### Summary of computed density of states near the Fermi level and lattice parameter a for crystals of space group P6_3/mmc that contain carbon

Calculations with revTPSS, carried out in VASP, gave the density of states near the Fermi level and lattice parameter a of 12 crystals of space group P6_3/mmc that contain carbon shown in the table. Unlike the other columns, the mean atomic mass was derived from the chemical formula rather than from the calculations.

```
crystal  DOS within 0.2 eV of the Fermi level (states/eV per atom)  mean atomic mass (u)   a (Å)
TiC                                                           0.12                  29.9  3.6051
Ti2CS                                                         0.25                  35.0  3.1903
V2AlC                                                         0.55                  35.2  2.8836
Cr2AlC                                                        0.79                  35.7  2.8179
ZrC                                                           0.10                  51.6  3.8756
Zr2AlC                                                        0.33                  55.4  3.3031
Nb2AlC                                                        0.39                  56.2  3.0961
Mo2AlC                                                        0.50                  57.7  2.9990
Nb2GaC                                                        0.42                  66.9  3.1360
GaMo2C                                                        0.55                  68.4  3.0262
HfC                                                           0.08                  95.3  3.8249
Ta2GaC                                                        0.37                 110.9  3.0922
```

Crystals with a higher density of states near the Fermi level generally had a smaller lattice parameter a, although the trend was not strict. For Nb2GaC and Ta2GaC, the relation was reversed: Nb2GaC had the higher density of states near the Fermi level (0.42 states/eV per atom, compared with 0.37 states/eV per atom), yet its lattice parameter a (3.1360 Å) was larger than that of Ta2GaC (3.0922 Å). The 5 crystals that contain aluminium had a mean lattice parameter a of 3.0199 Å, compared with 3.3929 Å for the remainder. Replacing one element by the next one down its group did not shift the lattice parameter a in a consistent direction: TiC 3.6051 Å, ZrC 3.8756 Å, HfC 3.8249 Å.